### Crystals of two elements: volume per atom, minimum optical phonon frequency and maximum zone-centre phonon frequency without LO shift

The table below lists the volume per atom, minimum optical phonon frequency and maximum zone-centre phonon frequency without LO shift of 16 crystals of two elements, all calculated with PET-OMat-S in UPET 0.3.1.

| crystal | structure | volume per atom (Å³) | min. optical phonon at Γ (cm⁻¹) | max. phonon at Γ, no LO shift (cm⁻¹) |
|---|---|---|---|---|
| YTe | WC type | 29.6 | 150.1 | 169.9 |
| IrTe2 | CdI2 type | 25.3 | 114.8 | 167.3 |
| AcN | wurtzite | 25.2 | 61.0 | 398.6 |
| TiSb | NiAs type | 22.3 | 137.4 | 236.9 |
| Mg2Nb | Fddd | 22.0 | −108.2 | 290.7 |
| In4Cu3 | I4/mmm | 20.0 | −25.2 | 189.6 |
| Al4In | I4/mmm | 18.7 | 32.5 | 280.4 |
| CaRh2 | cubic Laves | 18.0 | 72.6 | 249.2 |
| NbSi | Cmmm | 16.0 | −90.9 | 384.4 |
| Pd2Si | antifluorite | 15.6 | 184.6 | 307.0 |
| Al3Mo | I4/mmm | 15.2 | 181.3 | 366.4 |
| TiZn3 | Fm-3m | 15.0 | 148.6 | 227.2 |
| Mn5Ga3 | P6_3/mcm | 14.0 | 50.4 | 316.0 |
| Mo3B | Cmcm | 13.2 | 136.7 | 559.6 |
| MnCo2 | cubic Laves | 12.3 | 143.6 | 391.9 |
| ZnO2 | Pa-3 | 10.1 | 118.6 | 845.9 |

Of the crystals in the table, YTe has the largest volume per atom (29.6 Å³) and ZnO2 the smallest volume per atom (10.1 Å³). On the whole, the volume per atom goes down as the maximum zone-centre phonon frequency without LO shift goes up: where the maximum zone-centre phonon frequency without LO shift is higher, the volume per atom is mostly smaller. Compare AcN with TiZn3: the maximum zone-centre phonon frequency without LO shift is 398.6 cm⁻¹ for AcN and 227.2 cm⁻¹ for TiZn3, so AcN has the higher maximum zone-centre phonon frequency without LO shift. Even so, its volume per atom of 25.2 Å³ is larger than the 15.0 Å³ of TiZn3. With a maximum zone-centre phonon frequency without LO shift of 398.6 cm⁻¹, AcN is very close to MnCo2 at 391.9 cm⁻¹. Even so, the volume per atom of AcN is 25.2 Å³, clearly apart from the 12.3 Å³ of MnCo2.

One point about the table: the negative entries are imaginary frequencies, written with a minus sign. If any are present, the structure is not stable in its current form.